Band gap and effective electron mass across crystals of four elements

I ran TPSS calculations in VASP for 14 crystals of four elements, and the table collects the resulting band gap and effective electron mass. For the structures themselves, a relaxation with PBEsol was done first, and these calculations start from it.

```
crystal,band gap (eV),electron mass (mₑ)
Mg2SiSnN4 (I-4),2.1,0.25
Al3Ga2InP6 (P31m),1.6,0.30
K5PS4Cl2 (Amm2),3.1,1.40
Y3AlIn2N6 (P31m),0.7,0.16
SrCaSn2O6 (P4/mmm),1.8,0.22
K2PtIBr3 (Amm2),1.4,0.65
Ba2SrZr3O9 (Cmmm),3.4,0.49
B3SbAsP (Imm2),0.5,0.33
GaB3P2N2 (P3m1),0.6,0.33
Mg2SiH2O5 (Imm2),4.7,0.47
K2PtI3Br (Amm2),1.3,0.59
ZnGa4CdO8 (F-43m),2.1,0.22
GaB2Sb2As (Imm2),0.3,0.29
K2PtI2Br2 (Cmmm),1.3,0.53
```

Comparing the band gap with the effective electron mass across the table, no obvious trend shows up. Splitting the table helps here: the 4 crystals that contain potassium average 0.79 mₑ in effective electron mass, the others 0.31 mₑ. Of all the entries, K5PS4Cl2 comes out with the largest effective electron mass (1.40 mₑ) and Y3AlIn2N6 with the smallest (0.16 mₑ).